# Computed density and elastic constant C11 for crystals that contain platinum

For 12 crystals that contain platinum, the table gives the density and elastic constant C11 as calculated with EAM in LAMMPS 22 Jul 2025. The mean atomic mass is not computed but derived from the chemical formula.

```
crystal         structure  mean atomic mass (u)  density (g/cm³)  C11 (GPa)
Fe5Co6NiPt2          P4mm                    77            11.18     245.21
AlCu2Pt               R3m                    87            11.31     208.08
FeNi5Pt2           P4/mmm                    92            13.34     316.84
Al2CuPt2             P3m1                   102            10.89     119.89
FeNiPdPt           P4/mmm                   104            13.25     237.32
NiCuPt       half-Heusler                   106            12.81     147.54
AlPt            CsCl type                   111            11.96      46.72
Co4PdPt5             P4/m                   132            16.62     227.10
TiAlPt4             F-43m                   143            14.48     211.95
FePt3          Cu3Au type                   160            19.12     346.43
CoPt3          Cu3Au type                   161            19.17     356.61
PdPt3          Cu3Au type                   173            19.26     343.00
```

The crystals with a higher elastic constant C11 mostly also have a higher density. One exception is Fe5Co6NiPt2, whose elastic constant C11 (245.21 GPa) is higher than that of NiCuPt (147.54 GPa) while its density (11.18 g/cm³) is lower than that of NiCuPt (12.81 g/cm³).